# Computed minimum direct gaps for a set of crystals of two elements

For 7 crystals of two elements, the minimum direct gaps were calculated with PBE+D3 using Quantum ESPRESSO, and the results are collected in the table below. These calculations start from structures that had already been relaxed with PBEsol. The mean atomic mass in the table is not a calculated result but follows directly from the chemical formula.

| crystal | minimum direct gap (eV) | mean atomic mass (u) |
|---|---|---|
| Al4C3 (R-3m) | 2.023 | 20.57 |
| KF (rock salt) | 6.316 | 29.05 |
| Al2S3 (R-3c) | 2.772 | 30.03 |
| Ga2S3 (R-3c) | 0.841 | 47.13 |
| CuCl (zinc blende) | 0.633 | 49.50 |
| GaP (wurtzite) | 1.388 | 50.35 |
| In2S3 (R-3c) | 0.759 | 65.16 |

In terms of minimum direct gap, the extremes are KF (6.316 eV) and CuCl (0.633 eV). There is a broad tendency for a larger minimum direct gap to go with a lower mean atomic mass. The tendency does not hold for KF and Al4C3. The minimum direct gap is 6.316 eV for KF and 2.023 eV for Al4C3, while the mean atomic mass is 29.05 u and 20.57 u respectively, so the mean atomic mass of KF is higher. A steady fall in the minimum direct gap is seen when a single element is taken down its group: Al2S3 2.772 eV, Ga2S3 0.841 eV, In2S3 0.759 eV.